# Data brief: surface energy and mean nearest-neighbour distance of films that contain copper

The table lists the surface energy and mean nearest-neighbour distance of 16 films that contain copper, calculated with MACE-MPA-0 in MACE 0.3.16.

| crystal | crystal structure | film | surface energy (J/m²) | mean nearest-neighbour distance (Å) |
|---|---|---|---|---|
| LaCuAg(11-20) | P-6m2 | 9.2 Å | 0.8 | 2.81 |
| CuAu3Sn4(100) | C2/m | 11.0 Å | 0.7 | 2.71 |
| CuPd3Sn4(10-10) | P-3m1 | 7.1 Å | 0.7 | 2.67 |
| NiCuAgSn(100) | Pmn2_1 | 8.9 Å | 0.8 | 2.66 |
| Cu2AgSn(010) | P2_1/m | 4.5 Å | 0.7 | 2.64 |
| ZrTiCu2(110) | P4/mmm | 4.4 Å | 1.5 | 2.60 |
| MgCu(110) | P4mm | 8.8 Å | 0.9 | 2.59 |
| MgAl2Cu(001) | Cmcm | 14.2 Å | 1.2 | 2.53 |
| NiCu2Pt(010) | C2/m | 3.9 Å | 1.8 | 2.50 |
| CoCu2(100) | C2/m | 18.4 Å | 1.8 | 2.48 |
| Ni2Cu3(001) | Immm | 6.2 Å | 1.6 | 2.48 |
| NiCu(110) | CsCl type | 6.0 Å | 1.7 | 2.42 |
| CuInS2(110) | I-42d | 7.9 Å | 0.4 | 2.32 |
| Ba2Cu2O3(100) | C2/m | 12.9 Å | 0.5 | 2.01 |
| AlInCu2O4(10-10) | P-3m1 | 13.3 Å | 0.4 | 1.91 |
| MgCu2O3(100) | Pmmn | 4.1 Å | 0.8 | 1.90 |

The surface energy does not follow the mean nearest-neighbour distance in any clear way here.